In this exercise we look at 8 films that contain antimony. Their band gap, ionisation energy and surface energy were calculated with PBE, using VASP, and are listed in the table.

| crystal | crystal structure | film | band gap (eV) | ionisation energy (eV) | surface energy (J/m²) |
|---|---|---|---|---|---|
| CdSb(001) | Pbca | 13.1 Å | 0.44 | 4.428 | 0.2 |
| Na3Sb(0001) | P6_3/mmc | 4.8 Å | 0.56 | 2.772 | 0.3 |
| AlInSbP(11-20) | P3m1 | 6.4 Å | 0.34 | 4.923 | 0.3 |
| GaInSbAs(100) | Pmm2 | 10.9 Å | 0.43 | 4.524 | 0.3 |
| BaHfBiSb(11-20) | R3m | 4.4 Å | 0.80 | 3.983 | 0.4 |
| Ga5SbAs4(010) | Cm | 6.2 Å | 0.29 | 4.912 | 0.5 |
| Al2GaSbAs2(010) | Cm | 6.3 Å | 0.26 | 5.101 | 0.6 |
| B3SbP2(11-20) | P3m1 | 6.8 Å | 0.26 | 5.051 | 1.2 |

In most cases, a crystal with a larger band gap has a lower ionisation energy. Against this tendency, AlInSbP(11-20) has a larger band gap than Ga5SbAs4(010) (0.34 eV against 0.29 eV) and still a higher ionisation energy (4.923 eV against 4.912 eV).